Using PBE in VASP, the mean nearest-neighbour distance, density and Fermi velocity were calculated for 8 crystals of space group P3m1 that contain tin, and the results are tabulated below.

```
crystal   mean nearest-neighbour distance (Å)  density (g/cm³)  mean Fermi velocity (×10⁵ m/s)
Ag2AuSn                                2.9369           10.967                           10.76
InAuPtSn                               2.7650           11.805                            8.35
NiAgPdSn                               2.6458            9.334                            3.59
ZnInNiSn                               2.5932            7.536                            7.83
TaGeSnC                                2.2314            8.528                            4.26
VTlSnC                                 2.1782            7.707                            2.48
EuSnN2                                 2.1718            6.749                            0.87
VSnBC                                  2.0196            5.965                            2.47
```

The mean nearest-neighbour distance of Ag2AuSn is the largest in the table, at 2.9369 Å, and that of VSnBC the smallest, at 2.0196 Å. Where the Fermi velocity is higher, the mean nearest-neighbour distance is mostly larger too. Compare ZnInNiSn with NiAgPdSn: the Fermi velocity is 7.83 ×10⁵ m/s against 3.59 ×10⁵ m/s, so higher for ZnInNiSn, while the mean nearest-neighbour distance of ZnInNiSn is smaller, 2.5932 Å against 2.6458 Å. Some of these crystals exist only on paper, and calculations like these do not show which of them can be made.